**Computed linear thermal expansion coefficient at 300 K, heat capacity at 300 K and Poisson's ratio in crystals of three elements**

The values in this table were calculated, not taken from elsewhere: linear thermal expansion coefficient at 300 K, heat capacity at 300 K and Poisson's ratio for 9 crystals of three elements, from PBEsol runs in VASP.

| crystal | structure | linear thermal expansion at 300 K (×10⁻⁶/K) | isobaric heat capacity at 300 K (J/(K·mol of atoms)) | Poisson's ratio |
|---|---|---|---|---|
| Cu2IBr | P-4m2 | 13 | 25 | 0.369 |
| Sc2InN3 | P3m1 | 3 | 19 | 0.356 |
| Li2InPd | F-43m | 18 | 23 | 0.352 |
| HfPdSn | half-Heusler | 8 | 24 | 0.299 |
| TaNbC2 | P-3m1 | 5 | 20 | 0.265 |
| Na4IBr3 | Pm-3m | 41 | 26 | 0.264 |
| HfNiSi | half-Heusler | 7 | 23 | 0.262 |
| Li2CuSn | F-43m | 22 | 23 | 0.241 |
| Sc3InN | Pm-3m | 8 | 22 | 0.193 |

In terms of Poisson's ratio, Cu2IBr was at the top with 0.369 and Sc3InN at the bottom with 0.193. There was no clear trend between the Poisson's ratio and the linear thermal expansion coefficient at 300 K in this set. Na4IBr3 and HfNiSi had nearly the same Poisson's ratio (0.264 and 0.262) but clearly different linear thermal expansion coefficient at 300 K: 41 ×10⁻⁶/K against 7 ×10⁻⁶/K.